# Crystals that contain antimony and their computed minimum optical phonon frequency and elastic constant C44

The table below covers 8 crystals that contain antimony. For each one it gives the minimum optical phonon frequency and elastic constant C44 as I computed them with PBE in VASP.

```
crystal         structure  min. optical phonon at Γ (cm⁻¹)  C44 (GPa)
ScPtSb       half-Heusler                            148.6         62
Ir2Sb        antifluorite                            146.8         58
Ni2SbAs             P-6m2                            113.3         42
GaIn2SbAs2          P-3m1                             49.1         30
Ca4BiSbO             I4mm                             66.1         26
In4SbP3              P3m1                             29.0         21
Ga2In3Sb4As           R3m                             25.5         20
AgSbS2                R3m                             20.1          9
```

As a rough trend, the entries with a higher elastic constant C44 also have a higher minimum optical phonon frequency. It doesn't hold for every pair. For GaIn2SbAs2 I get an elastic constant C44 of 30 GPa and a minimum optical phonon frequency of 49.1 cm⁻¹, for Ca4BiSbO an elastic constant C44 of 26 GPa and a minimum optical phonon frequency of 66.1 cm⁻¹, so GaIn2SbAs2 has the higher elastic constant C44 but its minimum optical phonon frequency is lower.